# Density of states near the Fermi level and work function of films that contain silicon

For 8 films that contain silicon, density of states near the Fermi level and work function were calculated with SCAN, using GPAW 26.7.0. The results are collected below. All structures were taken from an earlier relaxation with PBEsol.

```
crystal            crystal structure                     film  DOS within 0.2 eV of the Fermi level (states/eV per atom)  work function (eV)
CaLiAl4Si4(11-20)                  –   8 Å, Li at the surface                                                       0.41                4.96
HfCo2Si2(100)                 I4/mmm                    3.7 Å                                                       0.71                4.74
WSi2(110)                          –   11 Å, W at the surface                                                       0.40                4.33
CaYAl4Si4(11-20)                   –    8 Å, Y at the surface                                                       0.47                4.01
W2MoSi5As(100)                     –  12 Å, As at the surface                                                       0.38                4.54
NbWSi4(001)                        –  12 Å, Si at the surface                                                       0.34                4.35
CsSi(001)                       Cmcm                    9.7 Å                                                       0.67                1.80
BaSi(100)                       Cmcm                    9.9 Å                                                       0.69                2.79
```

No consistent trend connects the densities of states near the Fermi level to the work functions in this set.